For 6 films with (100) faces, the table gives the minimum direct gap, ionisation energy and electron affinity that CP2K yields at the PBE+D3 level. We take the crystal structures as relaxed with PBEsol and do not relax them again.

| crystal | crystal structure | film | minimum direct gap (eV) | ionisation energy (eV) | electron affinity (eV) |
|---|---|---|---|---|---|
| GeO2(100) | rutile | 8.9 Å | 2.1 | 8.406 | 6.3 |
| BaPbO3(100) | I4/mcm | 9.0 Å | 0.3 | 5.966 | 5.7 |
| Ga2O3(100) | C2/m | 11.9 Å | 2.2 | 7.061 | 4.8 |
| LaBiSe2O(100) | P4/nmm | 4.1 Å | 1.0 | 5.288 | 4.3 |
| GaAlSb2(100) | P-4m2 | 19.6 Å | 0.7 | 4.613 | 4.0 |
| Sr2Bi(100) | I4/mmm | 5.0 Å | 0.4 | 2.163 | 1.9 |

Where the electron affinity is larger, the ionisation energy is usually higher too. One exception involves BaPbO3(100) and Ga2O3(100). The electron affinity of BaPbO3(100) is larger (5.7 eV against 4.8 eV), but its ionisation energy is lower (5.966 eV against 7.061 eV). At 8.406 eV, the ionisation energy of GeO2(100) exceeds that of every other crystal here, and at 2.163 eV, the ionisation energy of Sr2Bi(100) falls below all the rest.